The following table holds the density and Grüneisen parameter of 11 crystals of three elements. All values come from calculations with PBEsol in VASP 6.6.1.

| crystal | density (g/cm³) | Grüneisen parameter at 300 K |
|---|---|---|
| K2PtC2 (P-3m1) | 4.2 | 1.21 |
| LiMg2Ag3 (P-3m1) | 6.2 | 1.95 |
| ScAlPd2 (Heusler) | 7.5 | 2.28 |
| SrAs2O6 (P-31m) | 4.9 | 0.87 |
| CaCd2As2 (P-3m1) | 5.9 | 1.50 |
| HfTi3C4 (Pm-3m) | 7.3 | 1.63 |
| NbAlO4 (C2/c) | 5.4 | 2.04 |
| Mg4GePb (P4/mmm) | 4.4 | 1.46 |
| ScPd2Sn (Heusler) | 9.1 | 2.73 |
| TaSiBi (P4/nmm) | 12.1 | 1.69 |
| Ga4SbN3 (P-43m) | 6.1 | 1.02 |

The largest value of the Grüneisen parameter belongs to ScPd2Sn (2.73) and the smallest to SrAs2O6 (0.87). In most cases a higher density comes with a larger Grüneisen parameter.

A comparison of HfTi3C4 and NbAlO4 runs against this tendency. HfTi3C4 has the higher density of the two (7.3 g/cm³ against 5.4 g/cm³), while its Grüneisen parameter (1.63) is smaller than that of NbAlO4 (2.04). Close values of the density (6.2 g/cm³ for LiMg2Ag3, 6.1 g/cm³ for Ga4SbN3) do not bring close values of the Grüneisen parameter, which are 1.95 and 1.02.